## Effective hole mass, volume per atom and minimum direct gap for a set of crystals of space group P-3m1

For 6 crystals of space group P-3m1, the table gives the effective hole mass, volume per atom and minimum direct gap as obtained from PBE calculations carried out with GPAW.

```
crystal,hole mass (mₑ),volume per atom (Å³),minimum direct gap (eV)
TiSiO4,1.2,20.771,3.28
Ba2MgBr6,3.6,35.198,3.31
ZrHf2O6,0.7,11.039,3.70
Ba3Zr2TiO9,1.2,14.363,2.70
BaCaRe2H18,0.7,9.294,3.54
K3I2Br,1.3,42.976,3.80
```

If the crystals are compared in pairs, the one with the larger effective hole mass mostly has the larger volume per atom too. An exception is found in Ba2MgBr6 and K3I2Br, where the crystal with the larger effective hole mass, Ba2MgBr6 (3.6 mₑ against 1.3 mₑ), has the smaller volume per atom, 35.198 Å³ against 42.976 Å³. Among the entries, 3 crystals contain oxygen. Their volume per atom averages 15.391 Å³, while the others average 29.156 Å³.